PET-OMat-S calculations in UPET gave the volume per atom and minimum optical phonon frequency listed here for 12 crystals of space group Pmm2.

```
crystal       volume per atom (Å³)  min. optical phonon at Γ (cm⁻¹)
MgAlB2C2                    10.699                            -82.4
TaCo2Ni                     12.493                            105.4
Co5Pd3Si2Ge2                12.634                            -94.0
AlCoNiPt                    12.722                            125.5
HfTiW2O10                   12.922                           -325.2
Hf5Ta3Si8                   17.137                            -77.0
In4CuAg3                    20.791                             37.4
GaInSbN                     22.081                             58.5
Si3Ge5                      22.393                             82.5
YHf2V                       22.419                             44.2
Mg2Cd2Te2SeS                30.645                             35.9
GaIn3Sb3As                  33.108                             35.1
```

In this table, volume per atom and minimum optical phonon frequency show no clear relation. At the extremes of volume per atom stand GaIn3Sb3As with 33.108 Å³ and MgAlB2C2 with 10.699 Å³. Mean volume per atom: 12.616 Å³ for the 3 crystals that contain cobalt, 21.355 Å³ for the rest. Any negative phonon frequency in the table is an imaginary one, and its presence means that this form of the structure is not stable.